Computed elastic constant C44 and density of selected crystals that contain tin

The elastic constant C44 and density shown for the following 13 crystals that contain tin were obtained by calculation, with PET-MAD-S 1.6 as the method and UPET as the code.

| crystal | structure | C44 (GPa) | density (g/cm³) |
|---|---|---|---|
| SiGe3Sn | R3m | 30.47 | 4.923 |
| CuAuPdSn2 | P3m1 | 15.20 | 10.607 |
| BaAlSn | P-6m2 | 27.63 | 4.822 |
| Rb2SnPbI6 | P4/mmm | 3.55 | 4.248 |
| BeCuSn2As4 | I-4 | 42.06 | 5.495 |
| Ge11Sn | P3m1 | 28.69 | 5.278 |
| In3Au7Sn2Bi3 | P3m1 | 7.88 | 11.685 |
| HgSnPN | P3m1 | 15.06 | 7.179 |
| SnNF | half-Heusler | 28.23 | 7.132 |
| HgSnN2 | R3m | 28.40 | 8.825 |
| Na2SrSnS4 | I-42m | 7.85 | 3.112 |
| HfPdSn | half-Heusler | 71.67 | 10.634 |
| Si4Ge2SnC3 | P3m1 | 50.18 | 4.478 |

At 71.67 GPa, the elastic constant C44 of HfPdSn is the highest in the set. At the other end is Rb2SnPbI6, with 3.55 GPa. Across these entries, the elastic constant C44 and the density vary without an evident pattern between them. For Ge11Sn and HgSnN2, the elastic constant C44 is almost the same (28.69 GPa against 28.40 GPa), whereas the density differs clearly (5.278 g/cm³ against 8.825 g/cm³).